For 11 single layers that contain sulfur I calculated the ionisation energy, electron affinity and band gap with HSE06, using VASP 6.6.1. The results are in the table below. Structure relaxation was done earlier with PBE, and I kept those structures here.

| crystal | ionisation energy (eV) | electron affinity (eV) | band gap (eV) |
|---|---|---|---|
| TaRhS4 | 6.45 | 5.3 | 1.108 |
| Zr2Se3S | 6.27 | 5.0 | 1.254 |
| Zr3Se5S | 6.18 | 4.9 | 1.260 |
| NbCoS4 | 6.11 | 4.9 | 1.198 |
| TiS3 | 5.83 | 4.7 | 1.151 |
| MnBi2S4 | 6.38 | 4.6 | 1.808 |
| PtS2 | 7.04 | 4.4 | 2.639 |
| GaInS2 | 6.87 | 4.1 | 2.780 |
| Ge6Pb2Se5S3 | 5.05 | 3.7 | 1.375 |
| As2S3 | 6.65 | 3.4 | 3.258 |
| GeSnS2 | 5.20 | 2.9 | 2.316 |

Sorting by band gap puts the crystals roughly, but not exactly, in order of falling electron affinity. Zr2Se3S does not fit the trend. Compared with TiS3, its band gap is larger (1.254 eV against 1.151 eV), while its electron affinity is larger (5.0 eV against 4.7 eV). The largest electron affinity in the table belongs to TaRhS4 (5.3 eV), the smallest to GeSnS2 (2.9 eV).